Crystals that contain manganese compared by bulk modulus, shear modulus and longitudinal speed of sound

The table below lists the bulk modulus, shear modulus and longitudinal speed of sound of 21 crystals that contain manganese, as calculated with PET-OMat-S in UPET. The mean atomic mass is not a result of the calculations. It follows directly from the chemical formula.

| crystal | bulk modulus (GPa) | shear modulus (GPa) | longitudinal speed of sound (km/s) | mean atomic mass (u) |
|---|---|---|---|---|
| MnCrCd2Pt2 (Cm) | 108 | 15.6 | 3.7 | 120.32 |
| MnSe (wurtzite) | 47 | 16.6 | 4.0 | 66.95 |
| Eu2MnCrBi4 (Imm2) | 33 | 22.7 | 2.7 | 155.85 |
| Mn2AlBi (Pmn2_1) | 52 | 24.4 | 3.2 | 86.46 |
| MnPtGe (P6_3/mmc) | 108 | 30.7 | 3.6 | 107.55 |
| MnZnF6 (Fm-3m) | 84 | 34.3 | 6.2 | 29.29 |
| LiMnAs (P4/nmm) | 64 | 35.6 | 4.7 | 45.60 |
| Mn2NiAu (P4/mmm) | 150 | 47.5 | 4.5 | 91.38 |
| ScZrMnCo (P4mm) | 99 | 48.3 | 5.0 | 62.51 |
| Y4MnFe3Si4 (P-4m2) | 83 | 48.8 | 5.3 | 57.54 |
| Mn2Zn4FePt (Pmmm) | 118 | 54.0 | 4.5 | 77.79 |
| MnFe2Co7Pt2 (Pmm2) | 152 | 66.9 | 4.6 | 80.78 |
| MgMn6Al3As3 (P-6m2) | 106 | 70.8 | 5.9 | 50.74 |
| NbMnAs2 (P-3m1) | 102 | 71.2 | 5.2 | 74.42 |
| MnFe3 (R-3m) | 170 | 82.1 | 5.8 | 55.62 |
| MnFeNi9Pt (Amm2) | 188 | 87.3 | 5.5 | 69.51 |
| Mn3Fe3Ge2 (Pmmm) | 196 | 87.7 | 6.0 | 59.70 |
| Mn2FeNi (P2/m) | 105 | 90.9 | 5.2 | 56.10 |
| MnFeNiPt (Cmmm) | 69 | 104.0 | 4.1 | 91.14 |
| Mn2Fe3Co7 (Fmmm) | 65 | 111.7 | 4.8 | 57.50 |
| MnFeCo6Si8 (R3) | 213 | 115.5 | 7.5 | 43.07 |

There is a tendency for mean atomic mass and longitudinal speed of sound to run in opposite directions: a higher mean atomic mass generally comes with a lower longitudinal speed of sound. Compare MnFeNi9Pt with LiMnAs. The mean atomic mass of MnFeNi9Pt is 69.51 u, that of LiMnAs 45.60 u, and yet the longitudinal speed of sound of MnFeNi9Pt (5.5 km/s) is higher than that of LiMnAs (4.7 km/s).